Below are the volume per atom, formation energy and band gap of 7 crystals of 5 elements. They were calculated with r2SCAN. The program was VASP 6.6.1. The mean atomic mass is not a result of the calculations. It follows from the formula of each crystal.

<table>
<tr><th>crystal</th><th>structure</th><th>volume per atom (Å³)</th><th>formation energy (eV/atom)</th><th>mean atomic mass (u)</th><th>band gap (eV)</th></tr>
<tr><td>HfSiGeSnO8</td><td>I-4</td><td>10.00</td><td>-2.594</td><td>44</td><td>3.4</td></tr>
<tr><td>LuScAlInO6</td><td>R3</td><td>11.53</td><td>-3.164</td><td>46</td><td>4.2</td></tr>
<tr><td>CaZrHfPbO6</td><td>R3m</td><td>14.20</td><td>-3.181</td><td>61</td><td>4.2</td></tr>
<tr><td>Ta2Nb3WC3N3</td><td>P31m</td><td>10.75</td><td>-0.859</td><td>75</td><td>0.0</td></tr>
<tr><td>ZnAlInTe2S2</td><td>C2</td><td>27.74</td><td>-0.746</td><td>75</td><td>1.4</td></tr>
<tr><td>TaWMo2Si4Ge4</td><td>Imm2</td><td>14.49</td><td>-0.191</td><td>80</td><td>0.0</td></tr>
<tr><td>Cs2NaLaBr4Cl2</td><td>I4/mmm</td><td>36.92</td><td>-2.316</td><td>82</td><td>4.8</td></tr>
</table>

As a rule, a higher mean atomic mass goes with a larger volume per atom in this table. Ta2Nb3WC3N3 and CaZrHfPbO6 go against this tendency. The mean atomic mass of Ta2Nb3WC3N3 is higher, at 75 u against 61 u. Yet its volume per atom is smaller, at 10.75 Å³ against 14.20 Å³.